The table summarizes HSE06 results from VASP 6.6.1 for the minimum direct gaps of 10 crystals of space group P2/m. We used crystal structures relaxed earlier with PBEsol. The mean atomic mass in the table requires no calculation, since it follows from the formula.

```
crystal      minimum direct gap (eV)  mean atomic mass (u)
CaYScTe2Se2                      1.4                    84
BaSrMg4Sb4                       1.4                    81
BaCaMg4Sb4                       1.4                    76
Hf2TiGeO8                        3.8                    50
Y6ScInN8                         1.5                    50
Y2ScInN4                         1.8                    49
Y6ScGaN8                         1.3                    48
Y6ScAlN8                         1.2                    45
YSc2InN4                         1.9                    44
Li4ScNbN4                        1.9                    22
```

No obvious connection between the mean atomic mass and the minimum direct gap emerges from these values. The minimum direct gap spans from 1.2 eV for Y6ScAlN8 up to 3.8 eV for Hf2TiGeO8. For the series Y6ScAlN8 1.2 eV, Y6ScGaN8 1.3 eV, Y6ScInN8 1.5 eV, where only one element changes down a group, the minimum direct gap goes up at every step. It is worth keeping in mind that such calculations say nothing about whether every one of these crystals can be made. Some are known only on paper.